The table below lists the change in volume per atom and density of states near the Fermi level of 16 lithium-doped crystals, calculated at the HSE06 level with the unnamed plane-wave code.

| crystal | crystal structure | defect | change in volume (%) | DOS within 0.4 eV of the Fermi level (states/eV per atom) |
|---|---|---|---|---|
| TiN | rock salt | Li-doped, cell of 32 atoms | -0.70 | 0.315 |
| MoN | P6_3mc | Li-doped, cell of 32 atoms | -0.89 | 0.293 |
| Ag | P6_3/mmc | Li-doped, cell of 36 atoms | -0.39 | 0.238 |
| W | bcc | Li-doped, cell of 32 atoms | -0.64 | 0.320 |
| WSi2 | I4/mmm | Li-doped, cell of 27 atoms | 0.06 | 0.239 |
| IrO2 | P4_2/mnm | Li-doped, cell of 24 atoms | -1.05 | 0.280 |
| Ba3Al3Ga2 | P6_3/mmc | Li-doped, cell of 32 atoms | 0.97 | 0.369 |
| CoPtO2 | R-3m | Li-doped, cell of 28 atoms | -0.93 | 0.198 |
| NbN | WC type | Li-doped, cell of 36 atoms | -0.78 | 0.126 |
| Sr2Cu3O5 | Cmmm | Li-doped, cell of 40 atoms | -1.12 | 0.149 |
| Mg3Sc2Ru | P4/mmm | Li-doped, cell of 54 atoms | -0.20 | 0.344 |
| In | I4/mmm | Li-doped, cell of 32 atoms | -1.25 | 0.391 |
| AlRu | CsCl type | Li-doped, cell of 32 atoms | -0.39 | 0.644 |
| AgAu3 | I4/mmm | Li-doped, cell of 32 atoms | -0.62 | 0.238 |
| SrCu2O3 | Cmmm | Li-doped, cell of 36 atoms | -0.35 | 0.199 |
| BaMg2Ge2 | I4/mmm | Li-doped, cell of 25 atoms | -0.50 | 0.188 |

The density of states near the Fermi level shows no clear dependence on the change in volume per atom in these results. At the top of the range for change in volume per atom is Li-doped Ba3Al3Ga2, with 0.97 %. At the bottom is Li-doped In, with -1.25 %.